### Volume per atom, maximum zone-centre phonon frequency without LO shift, shear modulus and bulk modulus of crystals that contain antimony

This table reports calculated volume per atom, maximum zone-centre phonon frequency without LO shift, shear modulus and bulk modulus for 9 crystals that contain antimony. The calculations were made with PET-OMat-S in UPET.

```
crystal	volume per atom (Å³)	max. phonon at Γ, no LO shift (cm⁻¹)	shear modulus (GPa)	bulk modulus (GPa)
Ca2Hg2SbAs (P4mm)	31.508	197	12.2	28.53
In4Sb3P (P3m1)	33.972	275	19.1	39.63
TaNb3Sb2As2 (Cm)	19.649	270	73.4	145.32
AlGa5Sb3As3 (R3)	26.975	334	29.8	49.06
Ga2InBSb4 (P3m1)	28.509	494	13.4	47.50
FeNi2SbO6 (R3)	10.902	634	78.3	163.30
InAu2Sb3 (Imm2)	28.929	155	11.2	55.32
Al4Bi2SbP (Pmm2)	29.036	352	27.2	48.54
FeCoSb4 (Fdd2)	20.446	262	59.5	92.58
```

Among these crystals, the bulk modulus reaches its maximum of 163.30 GPa for FeNi2SbO6 and its minimum of 28.53 GPa for Ca2Hg2SbAs. Crystals with a larger volume per atom mostly have a lower bulk modulus. Compared with Ca2Hg2SbAs, In4Sb3P has a larger volume per atom, 33.972 Å³ against 31.508 Å³. Its bulk modulus, however, is higher: 39.63 GPa for In4Sb3P and 28.53 GPa for Ca2Hg2SbAs.